This brief collects calculated values of density of states near the Fermi level and maximum atomic spin moment for 11 crystals that contain palladium. All calculations were done with PW91 in FLEUR MaX-R8.1. These calculations start from structures that had already been relaxed with PBE.

```
crystal              DOS within 0.2 eV of the Fermi level (states/eV per atom)  max. spin moment of an atom (μB)
Ni3Pd (P-6m2)                                                            2.114                               0.8
Ni3Pd (Cmmm)                                                             1.653                               0.8
FePdB2 (Amm2)                                                            0.391                               1.5
Co3Ni2Pd (P-3m1)                                                         1.182                               1.8
CoNiPdRu (Pmmm)                                                          1.368                               1.8
Fe4CoNi2Pd (P4/mmm)                                                      1.162                               2.8
FeNiPdPt (Pmmm)                                                          0.854                               3.2
InFePd6 (P4/mmm)                                                         0.718                               3.3
FeAuPd6 (P4/mmm)                                                         0.993                               3.4
MnFePd6 (P4/mmm)                                                         0.745                               3.9
MnZnPd2 (Pmmm)                                                           0.307                               3.9
```

The density of states near the Fermi level ranges from 0.307 states/eV per atom for MnZnPd2 to 2.114 states/eV per atom for Ni3Pd (P-6m2). On the whole, the density of states near the Fermi level and the maximum atomic spin moment move in opposite directions: a higher density of states near the Fermi level mostly goes with a smaller maximum atomic spin moment. For FeAuPd6 and FePdB2, the relation is reversed. The density of states near the Fermi level of FeAuPd6 is higher (0.993 states/eV per atom against 0.391 states/eV per atom), but its maximum atomic spin moment is larger (3.4 μB against 1.5 μB). The mean density of states near the Fermi level is 1.389 states/eV per atom among the 6 crystals that contain nickel and 0.631 states/eV per atom among those that do not.